### Computed electron affinity, minimum direct gap and mean nearest-neighbour distance for a set of films that contain tantalum

Here we look at 8 films that contain tantalum. For each of them the table gives the electron affinity, minimum direct gap and mean nearest-neighbour distance, calculated with r2SCAN in the unnamed code.

```
crystal           crystal structure    film  electron affinity (eV)  minimum direct gap (eV)  mean nearest-neighbour distance (Å)
Li2TaNbO6(11-20)                R-3   5.2 Å                    3.31                     3.88                               1.8623
YTaO4(100)                     P2_1   5.1 Å                    3.49                     3.61                               1.9682
TaVO5(010)                   P2_1/m   5.6 Å                    4.80                     2.61                               1.7598
TaNbO5(010)                  P2_1/m   9.6 Å                    3.93                     2.57                               1.8698
LaTaSi2O8(100)                I-4m2   3.4 Å                    4.72                     2.19                               1.7175
MgTaNbO6(001)               P-42_1m   9.2 Å                    5.74                     2.16                               1.8763
ScTaO4(100)                    Cmmm  10.0 Å                    5.97                     0.69                               1.9327
Mg2TaN3(010)                   C2/m  13.9 Å                    4.09                     0.57                               2.0730
```

Crystals with a larger electron affinity tend to have a smaller minimum direct gap. An exception is TaVO5(010). Its electron affinity (4.80 eV) is larger than that of Mg2TaN3(010) (4.09 eV), while its minimum direct gap (2.61 eV) is larger than that of Mg2TaN3(010) (0.57 eV).